# Band gap and effective electron mass of crystals of space group I-4m2

This table collects band gap and effective electron mass for 10 crystals of space group I-4m2, each calculated with r2SCAN in VASP. The crystal structures were relaxed beforehand with PBE.

| crystal | band gap (eV) | electron mass (mₑ) |
|---|---|---|
| ScTaSi2O8 | 4.03 | 1.92 |
| ZrHfSiGeO8 | 5.24 | 1.67 |
| Zn4PbS5 | 1.51 | 0.80 |
| Zr2TiSnO8 | 3.86 | 0.79 |
| Hf2SiSnO8 | 3.93 | 0.58 |
| LaScAs2O8 | 3.91 | 0.57 |
| Si4SnC5 | 1.45 | 0.30 |
| Al2InP2N | 0.65 | 0.12 |
| Zn4CdSe5 | 1.46 | 0.11 |
| Cd5TeSe4 | 0.82 | 0.08 |

On the whole, effective electron mass follows band gap: where the band gap is larger, the effective electron mass tends to be larger. Compare Hf2SiSnO8 with Zn4PbS5. Hf2SiSnO8 has the larger band gap, 3.93 eV against 1.51 eV, and still its effective electron mass of 0.58 mₑ is smaller than the 0.80 mₑ of Zn4PbS5.